Shear modulus and volume per atom of crystals of space group P4/mmm

The table lists shear modulus and volume per atom for 11 crystals of space group P4/mmm, calculated with PET-OMAD-S in UPET 0.3.1.

| crystal | shear modulus (GPa) | volume per atom (Å³) |
|---|---|---|
| Na2Li4HgPb | 9.91 | 20.4 |
| CuSe3 | 12.24 | 21.7 |
| La2SeS | 19.29 | 25.8 |
| BaSrAl8 | 20.03 | 22.3 |
| HgSnTeSe | 20.13 | 26.7 |
| Sc2AlGa | 40.06 | 18.4 |
| Zn2SeS | 42.79 | 17.1 |
| ZrTiGe2 | 44.49 | 18.4 |
| WMo | 106.14 | 15.5 |
| WMoO6 | 119.95 | 13.7 |
| TiAgIr2 | 121.12 | 14.6 |

A larger volume per atom generally goes with a lower shear modulus here, though not in every case. An exception: HgSnTeSe has a larger volume per atom than Na2Li4HgPb (26.7 Å³ against 20.4 Å³), yet its shear modulus is higher (20.13 GPa against 9.91 GPa). No crystal in the table exceeds HgSnTeSe in volume per atom (26.7 Å³), and none falls below WMoO6 (13.7 Å³).